This table covers 6 point defects in crystals that contain rubidium. For each crystal it gives the defect formation energy and density of states near the Fermi level. The values come from calculations with PBE in VASP 6.6.1.

| crystal | crystal structure | defect | defect formation energy (eV) | DOS within 0.4 eV of the Fermi level (states/eV per atom) |
|---|---|---|---|---|
| Rb4FeSbCl12 | P4/mmm | Sb interstitial, cell of 37 atoms | −1.7 | 0.21 |
| CsRb | P4/mmm | Cs-on-Rb antisite, cell of 32 atoms | 0.0 | 1.03 |
| Rb | P-1 | Rb vacancy (site 1 of 8), cell of 23 atoms | 0.2 | 0.90 |
| RbTl2Bi | I4/mmm | Rb vacancy, −0.8% biaxial strain in the (001) plane, cell of 31 atoms | 0.6 | 0.27 |
| Rb2Bi3 | Fmmm | Rb vacancy (10-fold site), cell of 29 atoms | 0.9 | 0.44 |
| RbLaRu2O6 | P4/mmm | O vacancy (site 1 of 3), cell of 29 atoms | 2.5 | 0.62 |

The O vacancy in RbLaRu2O6 has the highest defect formation energy, with 2.5 eV. The Sb interstitial in Rb4FeSbCl12 has the lowest, with −1.7 eV. There is no clear link between the defect formation energy and the density of states near the Fermi level in this set.

All defects here carry no charge. The atoms that are added or removed are exchanged with the pure elements.